Table of band gaps for crystals of space group Amm2 that contain nitrogen

The band gaps shown for these 7 crystals of space group Amm2 that contain nitrogen come from PBE+D3 calculations run in CP2K 2026.2. All structures come from an earlier relaxation with PBE+D3(BJ). The mean atomic mass is not a calculated result but follows from the formula.

| crystal | band gap (eV) | mean atomic mass (u) |
|---|---|---|
| AlBN2 | 2.722 | 16.5 |
| AlB2N3 | 2.332 | 15.1 |
| B5SbN6 | 0.000 | 21.7 |
| AlB5N6 | 2.347 | 13.8 |
| InB5N6 | 0.300 | 21.1 |
| AlB5PN5 | 0.702 | 15.2 |
| GaB5PN5 | 0.696 | 18.7 |

A higher mean atomic mass mostly goes with a smaller band gap. AlBN2 runs against this: its mean atomic mass is higher than that of AlB2N3 (16.5 u against 15.1 u), yet its band gap is larger (2.722 eV against 2.332 eV).